# Surface energy, ionisation energy and minimum direct gap across films that contain cadmium

The table below lists 15 films that contain cadmium with their surface energy, ionisation energy and minimum direct gap, all calculated with PBEsol in the unnamed code.

```
crystal             crystal structure    film  surface energy (J/m²)  ionisation energy (eV)  minimum direct gap (eV)
CdSn4Se5(100)                    I4/m   9.3 Å                    0.3                    4.33                      0.7
Cd2SiSnP4(100)                    I-4  11.5 Å                    0.8                    5.05                      0.9
Zn2CdTe3(100)                   I-4m2   6.6 Å                    0.3                    5.17                      1.6
CdPbAsP(010)                       Cc   4.3 Å                    0.5                    5.17                      1.1
Cd4HgTe4Se(010)                  Imm2  11.4 Å                    0.3                    5.21                      0.8
Cd3SeS2(11-20)                  P-3m1   3.9 Å                    0.5                    5.32                      1.0
ZnCd4Te4Se(100)                 I-4m2   4.5 Å                    0.2                    5.35                      1.8
Zn2Cd3Te3S2(11-20)                R3m   6.4 Å                    0.3                    5.48                      1.7
CdHg4S5(11-20)                    R3m   4.1 Å                    0.2                    5.58                      1.3
Zn2Cd2TeS3(11-20)                P3m1   6.1 Å                    0.3                    5.60                      1.9
CdSbS2Br(010)                    C2/m   5.9 Å                    0.5                    5.75                      1.0
MgCdTe2(11-20)                   P3m1   4.6 Å                    0.3                    5.81                      2.6
CdS(10-10)                   wurtzite  10.7 Å                    0.4                    5.93                      1.4
MgCdSeS(11-20)                   P3m1   8.3 Å                    0.4                    6.27                      2.3
CdF2(110)                    fluorite   9.5 Å                    0.6                    7.33                      3.0
```

CdF2(110) has the highest ionisation energy in the table at 7.33 eV, and CdSn4Se5(100) the lowest ionisation energy at 4.33 eV. There is a tendency for the ionisation energy to be higher where the minimum direct gap is larger. Zn2CdTe3(100) has a larger minimum direct gap than CdSbS2Br(010) (1.6 eV vs. 1.0 eV), yet the ionisation energy of Zn2CdTe3(100) is lower: 5.17 eV vs. 5.75 eV.